The volume per atom, minimum optical phonon frequency and maximum zone-centre phonon frequency without LO shift of crystals that contain lead

Using UPET 0.3.1 at the PET-MAD-S 1.6 level, we calculated the volume per atom, minimum optical phonon frequency and maximum zone-centre phonon frequency without LO shift of 13 crystals that contain lead. The table summarizes the results.

```
crystal,structure,volume per atom (Å³),min. optical phonon at Γ (cm⁻¹),"max. phonon at Γ, no LO shift (cm⁻¹)"
SiSn2Pb5,P3m1,37.144,18.4,296.16
RbPb2PBr2,P-6m2,32.333,31.1,224.20
Zn2PbP2,P-4m2,19.839,29.8,260.38
InPb2N,Cmcm,23.505,-163.4,304.17
CdPb3Te3S,Pmm2,40.924,-27.8,207.08
Li2CdPb,Heusler,19.592,64.5,287.52
PbC5,P3m1,9.816,63.9,1173.04
LaPt2GePb,Pmm2,21.812,-51.3,221.63
Li2Pb,antifluorite,23.822,252.9,268.85
GeSnPb3C3,Pm,21.268,38.6,494.39
Cd3Pb3Te4Se2,P3m1,38.405,-28.1,170.58
PbZrO3,P4mm,14.596,-61.5,553.95
SrTi2PbO6,P4/mmm,12.025,-139.0,705.70
```

Crystals with a larger volume per atom tend to have a lower maximum zone-centre phonon frequency without LO shift. SiSn2Pb5 departs from this trend: its volume per atom of 37.144 Å³ exceeds the 21.812 Å³ of LaPt2GePb, yet its maximum zone-centre phonon frequency without LO shift of 296.16 cm⁻¹ is higher than the 221.63 cm⁻¹ of LaPt2GePb. Among these crystals, the maximum zone-centre phonon frequency without LO shift of PbC5 is highest, at 1173.04 cm⁻¹. That of Cd3Pb3Te4Se2 is lowest, at 170.58 cm⁻¹. Any negative phonon frequency in the table corresponds to an imaginary mode and marks the structure as unstable in this form.